### Calculated band gap and density for crystals that contain scandium

For 10 crystals that contain scandium, the band gap and density were calculated with PBEsol using the unnamed code, and the table gives the results.

| crystal | band gap (eV) | density (g/cm³) |
|---|---|---|
| ScBiO3 (R-3c) | 1.972 | 7.8 |
| Y2Sc2In3N7 (Imm2) | 1.169 | 6.6 |
| ScGaN2 (Fd-3m) | 1.303 | 5.8 |
| Sc2GaN3 (C2/c) | 0.878 | 5.2 |
| SrSc2NbO6 (Pmc2_1) | 0.000 | 5.2 |
| Sc3GaN4 (C2/c) | 0.628 | 5.0 |
| ScC2 (P6/mmm) | 0.000 | 4.7 |
| Sc3Al2N5 (C2/m) | 0.495 | 4.3 |
| Sc2SnTe (I-42d) | 0.222 | 4.0 |
| Sc4S3O3 (P2/m) | 0.000 | 3.5 |

Crystals with a higher density mostly have a larger band gap as well. SrSc2NbO6 and Sc3Al2N5 run against this tendency: SrSc2NbO6 has the higher density (5.2 g/cm³ against 4.3 g/cm³), yet its band gap is smaller, 0.000 eV against 0.495 eV.